The table below lists the minimum direct gaps of 12 crystals of space group P4/mmm, calculated with revPBE in FLEUR MaX-R8.1. Prior to these calculations, the geometries were relaxed using another method, PBEsol. The mean atomic mass in the table is not a result of the calculations but follows directly from the formula.

```
crystal	minimum direct gap (eV)	mean atomic mass (u)
GaAlN2	2.349	31.18
HfSnO4	1.051	60.20
Sr2ZrSnO6	3.131	48.12
Ba2ZrHfO6	3.531	64.04
NaLiCl2	5.885	25.21
Ba2TiSnO6	2.143	53.72
Li2AgN	0.906	33.94
CsGeI2Br	0.291	107.85
HfTiPb2O6	1.698	73.68
HfTiO4	1.452	48.39
CsGeI2F	0.581	95.67
CsGeI2Cl	0.288	98.96
```

The smallest minimum direct gap is obtained for CsGeI2Cl (0.288 eV) and the largest minimum direct gap for NaLiCl2 (5.885 eV). Where a crystal has a higher mean atomic mass than another, its minimum direct gap is in most cases smaller. A counterexample is given by Ba2ZrHfO6 and Li2AgN. Although Ba2ZrHfO6 has the higher mean atomic mass (64.04 u against 33.94 u), a larger minimum direct gap is obtained for it (3.531 eV against 0.906 eV).

Not all of these crystals are necessarily accessible in practice. Such calculations cannot show this, and some of the structures are hypothetical.